Table of calculated mean nearest-neighbour distance and density: crystals that contain iron

For 15 crystals that contain iron, the mean nearest-neighbour distance and density were calculated with CHGNet 0.3.0 using the chgnet package, and the results are given in the table. The column of mean atomic masses is given by the formula of each crystal rather than by the calculations.

| crystal | mean nearest-neighbour distance (Å) | mean atomic mass (u) | density (g/cm³) |
|---|---|---|---|
| FeF3 (R-3c) | 1.95 | 28.21 | 3.5 |
| Fe3PO7 (R3m) | 1.76 | 28.23 | 3.9 |
| Ba4FeNiO8 (Pc) | 2.06 | 56.56 | 5.3 |
| AlFe2B2 (Cmmm) | 2.01 | 32.06 | 5.8 |
| TiFeH2 (Cmmm) | 1.82 | 26.43 | 5.9 |
| Ba2VFeO6 (P4/mmm) | 2.12 | 47.74 | 6.0 |
| Ba2NbFeO6 (Amm2) | 2.16 | 51.94 | 6.1 |
| NaHf2FeO6 (Amm2) | 2.02 | 53.18 | 6.3 |
| FeSb (NiAs type) | 2.57 | 88.80 | 8.4 |
| FeNi (P4/nmm) | 2.48 | 57.27 | 8.6 |
| FeCoNiPd (Pmmm) | 2.55 | 69.97 | 9.5 |
| Fe2Mo (P6_3/mmc) | 2.46 | 69.21 | 9.5 |
| InFeAgPd (F-43m) | 2.79 | 96.24 | 9.5 |
| MnFeNi3Pd3 (Pmmm) | 2.57 | 75.77 | 9.6 |
| Ta7Fe6 (R-3m) | 2.57 | 123.21 | 14.0 |

A broad positive relation between mean nearest-neighbour distance and mean atomic mass is seen: the crystals with a larger mean nearest-neighbour distance mostly show a higher mean atomic mass. Counter to the trend, Ba2VFeO6 shows a mean atomic mass of 47.74 u, which is lower than the 53.18 u found for NaHf2FeO6, even though Ba2VFeO6 has the larger mean nearest-neighbour distance (2.12 Å against 2.02 Å). A similar mean nearest-neighbour distance does not imply a similar mean atomic mass, as shown by FeCoNiPd (2.55 Å, 69.97 u) and Ta7Fe6 (2.57 Å, 123.21 u).